**Crystals that contain lead and their calculated effective hole masses**

In the table below are the effective hole masses of 17 crystals that contain lead. These values were not taken from elsewhere but calculated by us with LAK in VASP. The geometries entering these calculations come from an earlier relaxation with PBEsol. No calculation stands behind the mean atomic mass, which we obtained from the formula of each crystal.

```
crystal,hole mass (mₑ),mean atomic mass (u)
CdPb3Te4 (R-3m),0.23,155.55
HgPbSe2 (P3m1),0.56,141.43
ZnPbTe2 (P-4m2),0.45,131.94
CdPbSe2 (P-4m2),0.67,119.39
CdPb5S6 (C2/m),0.43,111.73
Cs2CdPbBr6 (Fm-3m),0.56,106.49
Zn4PbSe5 (R3m),0.49,86.36
HfTiPb2O6 (P4/mmm),0.48,73.68
Li4PbSe2I2 (P4/mmm),0.93,71.86
TiSnPb2O6 (Fm-3m),0.59,67.70
TiSnPb2O6 (P4/mmm),0.54,67.70
Pb2OF5 (C2/m),1.40,65.67
ZrTiPb2O6 (P4/mmm),0.49,64.95
PbTiO3 (cubic perovskite),0.47,60.61
Cd2GePbO6 (R3),2.50,60.06
Si3GePb2C6 (P31m),0.43,53.61
Si3Ge2PbC6 (P31m),0.49,42.40
```

We see no clear relation between the mean atomic mass and the effective hole mass in this table. If we group together the 3 crystals that contain germanium, their mean effective hole mass comes to 1.14 mₑ, while the other crystals average 0.59 mₑ. It should be kept in mind that these calculations say nothing about whether every crystal listed can be synthesised, and some are known only from theory.